All values in the table below are results of calculations with r2SCAN in VASP 6.6.1. They give the maximum gap near the Fermi level, substitution energy and change in volume per atom of 19 gallium-doped crystals that contain tin.

```
crystal     crystal structure                      defect  max. gap near the Fermi level (eV)  substitution energy (eV)  change in volume (%)
Cu2ZnSnS4                 I-4  Ga-doped, cell of 32 atoms                                 0.7                      -0.8                -1.755
Si3Sn                     R3m  Ga-doped, cell of 28 atoms                                 0.2                      -0.2                -1.927
Si4Ge5Sn                   Cm  Ga-doped, cell of 30 atoms                                 0.5                       0.0                 0.407
Si5Ge6Sn                   Pm  Ga-doped, cell of 24 atoms                                 0.5                       0.1                 0.511
SnC               zinc blende  Ga-doped, cell of 32 atoms                                 1.1                       0.1                -1.416
Si7Sn                   I-42m  Ga-doped, cell of 32 atoms                                 0.6                       0.2                -1.358
MgSnAsP            I2_12_12_1  Ga-doped, cell of 32 atoms                                 1.4                       0.4                -1.369
SiGe2Sn3N8               Imm2  Ga-doped, cell of 28 atoms                                 1.3                       0.5                 0.389
SnSiO4                   Cmmm  Ga-doped, cell of 24 atoms                                 3.4                       0.8                -2.042
SiGe2SnO8                C2/m  Ga-doped, cell of 48 atoms                                 2.9                       0.8                -1.084
Sr2SnS4                  Ama2  Ga-doped, cell of 28 atoms                                 3.0                       0.8                -1.787
WSnO4                   P2_13  Ga-doped, cell of 24 atoms                                 1.6                       0.9                -1.433
SiGeSn2O8                Cmmm  Ga-doped, cell of 48 atoms                                 2.3                       1.0                 0.637
SiGeSnN4                 Imma  Ga-doped, cell of 28 atoms                                 2.0                       1.0                 0.575
Ba2SnO4                  Pbam  Ga-doped, cell of 28 atoms                                 2.7                       1.4                 6.513
HfSn3O8                  Pmmm  Ga-doped, cell of 24 atoms                                 2.4                       2.0                -1.404
TiSnS4                    I-4  Ga-doped, cell of 30 atoms                                 1.4                       3.0                -1.472
Mg4SiSnO8               F-43m  Ga-doped, cell of 28 atoms                                 3.2                       4.3                 1.653
HfSnO4                   Cmmm  Ga-doped, cell of 24 atoms                                 3.2                       8.0                -1.724
```

A larger maximum gap near the Fermi level goes, as a rule, with a higher substitution energy. A counterexample is provided by Ga-doped SnSiO4 and Ga-doped TiSnS4. The maximum gap near the Fermi level is 3.4 eV for Ga-doped SnSiO4 and 1.4 eV for Ga-doped TiSnS4, so that of Ga-doped SnSiO4 is larger. The substitution energy is 0.8 eV for Ga-doped SnSiO4 and 3.0 eV for Ga-doped TiSnS4, so that of Ga-doped SnSiO4 is lower. With respect to the substitution energy, the extremes are Ga-doped HfSnO4 at 8.0 eV and Ga-doped Cu2ZnSnS4 at -0.8 eV. Each defect is neutral, and its energy is computed for atoms exchanged with the pure elements.